The table lists the net spin moment per atom and work function of 11 films that contain iron, as calculated with r2SCAN in the unnamed code. Before these calculations, the structures were relaxed with PBEsol.

```
crystal	crystal structure	film	net moment per atom (μB)	work function (eV)
Fe2CoNiB2(110)	Fmm2	3.6 Å	1.11	4.37
FeSn(10-10)	P6/mmm	12.0 Å	1.16	4.28
FeCo3Ni3Pd2(11-20)	–	8 Å, Fe at the surface	1.32	4.04
FeNi(100)	C2	8.1 Å	1.79	5.01
Fe6GeSn(0001)	–	8 Å, Ge at the surface	1.97	4.61
Fe3CoNiPd(010)	Amm2	5.5 Å	2.01	4.58
Fe5CoNi2(010)	Cmm2	9.6 Å	2.15	4.90
Fe2Ni(010)	Immm	6.8 Å	2.16	4.37
FeCo2(11-20)	P-6m2	3.7 Å	2.26	4.25
Fe6NiPt(111)	–	8 Å, Ni at the surface	2.34	4.84
MnFe2Co(110)	P4mm	3.9 Å	2.83	4.47
```

The work function and the net spin moment per atom show no clear relation in this table. For FeSn(10-10) and FeCo2(11-20), the work function is nearly equal (4.28 eV and 4.25 eV), while the net spin moment per atom differs markedly (1.16 μB and 2.26 μB). The net spin moment per atom is largest for MnFe2Co(110), at 2.83 μB, and smallest for Fe2CoNiB2(110), at 1.11 μB.